### Table of formation energy, maximum zone-centre phonon frequency without LO shift and mean nearest-neighbour distance for crystals of space group R3m

For 12 crystals of space group R3m, formation energy, maximum zone-centre phonon frequency without LO shift and mean nearest-neighbour distance were calculated with r2SCAN in the unnamed plane-wave code and are given in the table.

```
crystal      formation energy (eV/atom)  max. phonon at Γ, no LO shift (cm⁻¹)  mean nearest-neighbour distance (Å)
GaIn6Sb7                        -0.2314                                 205.3                               2.7978
Hf2GeSn                          0.0392                                 215.6                               2.7613
Hg5Te2Se3                       -0.2174                                 168.8                               2.7071
AlGa2In2Sb5                     -0.2178                                 316.7                               2.7055
Zn5Hg2Te6S                      -0.4567                                 307.7                               2.6204
Mg2Zn5Te6S                      -0.7117                                 314.1                               2.6091
AlGaIn2As4                      -0.4383                                 363.7                               2.5013
Ga7Sb2As2P3                     -0.3611                                 365.8                               2.4333
GaInSbN                          0.0411                                 552.0                               2.1852
WMoN                            -0.2254                                 631.3                               2.1534
Si3C                             0.2759                                 726.6                               2.0242
GaAlN2                          -1.1235                                 725.5                               1.9022
```

The highest maximum zone-centre phonon frequency without LO shift was found for Si3C, at 726.6 cm⁻¹. The lowest maximum zone-centre phonon frequency without LO shift was that of Hg5Te2Se3, at 168.8 cm⁻¹. A tendency showed between maximum zone-centre phonon frequency without LO shift and mean nearest-neighbour distance: as one rose, the other mostly fell. GaIn6Sb7 and Hg5Te2Se3 did not fit the tendency. GaIn6Sb7 had the higher maximum zone-centre phonon frequency without LO shift, 205.3 cm⁻¹ against 168.8 cm⁻¹, and still the larger mean nearest-neighbour distance, 2.7978 Å against 2.7071 Å. Of the crystals listed, 3 contain nitrogen. Their mean maximum zone-centre phonon frequency without LO shift was 636.3 cm⁻¹, that of the others 331.6 cm⁻¹. Calculations of this kind do not show whether all of these crystals can be made, and some of them exist only on paper.